### Density, volume per atom and density of states near the Fermi level of crystals that contain platinum

We calculate the density, volume per atom and density of states near the Fermi level of 6 crystals that contain platinum with AM05, using VASP 6.6.1, and collect the results in the table below.

```
crystal,structure,density (g/cm³),volume per atom (Å³),DOS within 0.2 eV of the Fermi level (states/eV per atom)
MnCoNiPt,Pmmm,12.94,11.79,1.23
TlPt5As,P4/mmm,18.19,16.37,0.17
AlAgPtRu,F-43m,12.33,14.51,0.92
PdPt3Si3Ge,Pm,11.72,15.03,0.24
SrGa3Pt,I4mm,8.11,20.14,0.41
AuPt,R-3m,20.58,15.81,0.60
```

For density of states near the Fermi level, the values run between 0.17 states/eV per atom for TlPt5As and 1.23 states/eV per atom for MnCoNiPt. In most cases, a larger volume per atom goes together with a lower density of states near the Fermi level. The tendency does not hold for SrGa3Pt and TlPt5As. With 20.14 Å³ against 16.37 Å³, SrGa3Pt has the larger volume per atom, yet its density of states near the Fermi level (0.41 states/eV per atom) is higher than that of TlPt5As (0.17 states/eV per atom).